Crystals of space group P1 that contain nitrogen: calculated lattice parameter a and effective electron mass

We calculated the lattice parameter a and effective electron mass of 13 crystals of space group P1 that contain nitrogen using r2SCAN as implemented in VASP, and the results are collected in the following table.

```
crystal	a (Å)	electron mass (mₑ)
Zn5CdW2N8	5.392	0.806
Sc3Al2InN6	5.377	0.532
Si3GeN4O2	4.919	0.493
Hf3Si6Ge3N16	6.044	0.483
Al5Ga3P4N4	6.037	0.430
Al7GaP4N4	5.987	0.420
Si5Ge7N16	5.810	0.361
Si6Ge3Sn3N16	5.976	0.345
Zn4Si3GeN8	5.066	0.303
Mg3ZnSi2Ge2N8	5.077	0.301
MgZn3Si2Ge2N8	5.095	0.279
ScAl6Ga4InN12	6.060	0.271
YAlIn2N4	5.951	0.186
```

Comparing the effective electron mass with the lattice parameter a, we find no clear trend in this table. For the 4 crystals that contain zinc, the mean lattice parameter a amounts to 5.157 Å, whereas the other crystals have a mean of 5.796 Å. The largest lattice parameter a in the table is found for ScAl6Ga4InN12, at 6.060 Å, and the smallest for Si3GeN4O2, at 4.919 Å.